### Results of a calculation of minimum direct gap and ionisation energy for films that contain oxygen

Collected here are the minimum direct gap and ionisation energy of 10 films that contain oxygen. None of the values is taken from experiment, since each was obtained in an LAK calculation with VASP. The crystal structures were taken from an earlier relaxation with PBE.

```
crystal        crystal structure                    film  minimum direct gap (eV)  ionisation energy (eV)
Ag2O(111)                  Pn-3m                   8.3 Å                      0.7                   5.292
LaLuO3(11-20)               P3m1                   7.5 Å                      3.5                   4.457
MgO(110)               rock salt                   9.0 Å                      2.5                   4.971
BaSeO4(100)                 Pnma                  13.7 Å                      4.3                   6.107
SnO2(010)                      –  12 Å, O at the surface                      1.6                   7.667
Ta2O5(010)                  Cmmm                  19.7 Å                      2.4                   5.928
MgV2O6(010)                 C2/m                   6.9 Å                      3.2                   7.951
SrO(001)               rock salt                  10.4 Å                      2.7                   3.835
MgSn2O3(010)              P2_1/m                   8.0 Å                      1.8                   4.828
Ag2SO4(001)                 Fddd                   6.1 Å                      2.0                   6.774
```

No evident connection between the ionisation energy and the minimum direct gap can be read from the table. The calculated minimum direct gap reaches its largest value for BaSeO4(100), namely 4.3 eV, and its smallest for Ag2O(111), namely 0.7 eV.